### Values of minimum optical phonon frequency, volume per atom and Poisson's ratio in crystals that contain sulfur

Using UPET 0.3.1 and PET-MAD-S 1.6, we obtained the minimum optical phonon frequency, volume per atom and Poisson's ratio of 16 crystals that contain sulfur, listed in the table that follows.

```
crystal      structure  min. optical phonon at Γ (cm⁻¹)  volume per atom (Å³)  Poisson's ratio
Zn6TeSe3S2          Pm                            49.60                  22.6             0.29
Ni2SO           P4/mmm                            48.23                  10.8             0.36
LiSbS2            R-3m                           -44.65                  20.4             0.25
Zn3TeSeS          P3m1                            47.57                  23.5             0.29
NaCu2SbS4        I-42m                            71.36                  21.6             0.36
TiSn3S8           R-3m                            58.64                  22.9             0.25
Na2Bi2TeS3          Cm                            42.41                  26.1             0.24
LaPb2PS6          C2/m                            14.01                  24.1             0.39
Zr2SeS            Imm2                           144.36                  19.2             0.23
Sn6Te2SeS3        C2/m                           -68.93                  27.8             0.26
ZnCu2SiSe3S         P1                            56.72                  20.3             0.31
ScAl2GaS6           R3                            99.77                  18.5             0.32
Zn2Cd3Se2S3         Cm                            38.61                  24.1             0.34
GaInTeS2          Imm2                            37.64                  28.8             0.23
PtReTe2S2         Imm2                            45.56                  23.9             0.35
Mg2GaAgS4        I-42m                            60.14                  22.1             0.35
```

In this table, the volume per atom shows no clear dependence on the Poisson's ratio.

The phonon frequencies in the table follow the usual convention, with imaginary frequencies given a negative sign. A structure with such a frequency is not stable in this form.